This table covers 8 crystals that contain platinum. The columns give density of states near the Fermi level and Fermi velocity, calculated with PBE in CP2K. The structures used here come from a relaxation with PBEsol. That step came first. The mean atomic mass follows directly from the formula. It was not calculated.

\begin{tabular}{lrrr}
\hline
crystal & DOS within 0.2 eV of the Fermi level (states/eV per atom) & mean atomic mass (u) & mean Fermi velocity (×10⁵ m/s) \\
\hline
NiPtSiGe (Pmm2) & 0.228 & 89 & 6.52 \\
Co2CuPt (Pmmm) & 1.027 & 94 & 2.88 \\
Cu3Pt (P-6m2) & 0.344 & 96 & 8.41 \\
Zn2PdPt (Pmmm) & 0.196 & 108 & 10.51 \\
Zr2ZnPt (P4mm) & 0.596 & 111 & 4.29 \\
NiPtRu2 (C2/m) & 1.421 & 114 & 3.07 \\
PtRu3 (Cu3Au type) & 0.974 & 125 & 6.22 \\
Pt2Mo (Immm) & 0.592 & 162 & 5.46 \\
\hline
\end{tabular}

Where the Fermi velocity is higher, the density of states near the Fermi level is mostly lower. Cu3Pt and NiPtSiGe break the trend. The Fermi velocity is higher for Cu3Pt (8.41 ×10⁵ m/s) than for NiPtSiGe (6.52 ×10⁵ m/s). The density of states near the Fermi level is higher for Cu3Pt (0.344 states/eV per atom) than for NiPtSiGe (0.228 states/eV per atom).